# Density and lattice parameter a across crystals of space group Fm-3m that contain zinc

This table covers 6 crystals of space group Fm-3m that contain zinc. Their density and lattice parameter a were calculated in VASP at the LDA level. The mean atomic mass column is taken from the formulas rather than computed.

```
crystal	density (g/cm³)	mean atomic mass (u)	a (Å)
ZnHg3	13.3	167	6.94
ZnSn3	7.5	105	7.20
ZnIn3	7.6	102	7.11
ScZn3	6.8	60	6.18
CaZn3	5.9	59	6.44
Sr2ZnHO6	5.5	34	7.43
```

Of all entries, Sr2ZnHO6 has the largest lattice parameter a, at 7.43 Å, and ScZn3 the smallest, at 6.18 Å. In this table, lattice parameter a and density show no clear relation.